## Volume per atom, density and formation energy for crystals that contain tellurium

Calculations with LDA in CP2K supplied the volume per atom, density and formation energy shown here for 12 crystals that contain tellurium. Values of mean atomic mass follow from the formula alone.

| crystal | mean atomic mass (u) | volume per atom (Å³) | density (g/cm³) | formation energy (eV/atom) |
|---|---|---|---|---|
| NiTe (NiAs type) | 93 | 17.5 | 8.82 | -0.12 |
| Ni2SbTe2 (P6_3/mmc) | 99 | 20.0 | 8.22 | -0.21 |
| HgSnSb2Te5 (P3m1) | 133 | 30.0 | 7.39 | -0.14 |
| Zn3Te2Se (C2/m) | 88 | 20.9 | 7.02 | -0.24 |
| InSb3Te6 (R3m) | 125 | 30.8 | 6.71 | -0.16 |
| MnSbTe3 (C2/m) | 112 | 28.2 | 6.60 | -0.01 |
| Zn4SnTe4Se (R3m) | 97 | 24.6 | 6.54 | -0.21 |
| Mo4Te2SeS5 (Cm) | 73 | 19.4 | 6.25 | -0.81 |
| Cd4PbTe4Se (R3m) | 125 | 34.1 | 6.07 | -0.31 |
| Al2HgTe4 (I-4) | 109 | 30.9 | 5.87 | -0.39 |
| Mg2CdHg2Te3S2 (Cm) | 101 | 29.1 | 5.75 | -0.56 |
| Ca4TeSe3 (Pm-3m) | 66 | 26.1 | 4.17 | -2.00 |

Across the table, formation energy mostly increases along with density, so a higher density tends to mean a higher formation energy. For Ni2SbTe2 (density 8.22 g/cm³, formation energy -0.21 eV/atom) and MnSbTe3 (density 6.60 g/cm³, formation energy -0.01 eV/atom), the tendency fails: the higher density belongs to Ni2SbTe2, yet its formation energy is lower. Crystals that contain selenium, 5 in all, reach a mean formation energy of -0.71 eV/atom. The remaining ones come to -0.23 eV/atom. Slightly smaller volumes than measured, and so slightly higher densities, are usual for LDA. Calculations of this kind do not show whether all of these crystals can be made. Some exist only on paper.